**Crystals of space group Pm-3m: Poisson's ratio and mean nearest-neighbour distance**

The table lists the Poisson's ratio and mean nearest-neighbour distance of 6 crystals of space group Pm-3m, calculated with PBEsol in VASP 6.6.1.

| crystal | Poisson's ratio | mean nearest-neighbour distance (Å) |
|---|---|---|
| Cs3RbH4 | 0.208 | 3.0982 |
| Sr3MgSe4 | 0.241 | 3.0335 |
| Sr4Te3Se | 0.244 | 3.2622 |
| BaMg3O4 | 0.264 | 2.3768 |
| GaFe3N | 0.268 | 2.0202 |
| Na8S3O | 0.271 | 2.6245 |

The Poisson's ratio and the mean nearest-neighbour distance largely run in opposite directions: the larger the mean nearest-neighbour distance, the lower the Poisson's ratio in most cases. Against this tendency, the Poisson's ratio of Sr4Te3Se (0.244) is higher than that of Cs3RbH4 (0.208), even though the mean nearest-neighbour distance of Sr4Te3Se (3.2622 Å) is larger than that of Cs3RbH4 (3.0982 Å). The Poisson's ratio ranges from 0.208 for Cs3RbH4 to 0.271 for Na8S3O.